We calculated the mean nearest-neighbour distance and density of 8 crystals that contain germanium with PET-MAD-S 1.6, using UPET, and list them in the following table.

```
crystal       structure  mean nearest-neighbour distance (Å)  density (g/cm³)
Li2La2Ge3          Cmcm                               2.7529             5.54
BaPd2GeP           P4mm                               2.7074             7.41
WSiGe              Cmmm                               2.6250            11.09
Si8Ge6Sn3Pb3         Pm                               2.5009             5.21
PtIrSiGe         Pmn2_1                               2.4374            13.25
NiPdGe           P4/nmm                               2.3902             9.72
NiPtSiGe         Pmn2_1                               2.3703            10.29
Si4GeC             Imm2                               2.1680             3.27
```

Within these crystals, the density gives little guide to the mean nearest-neighbour distance.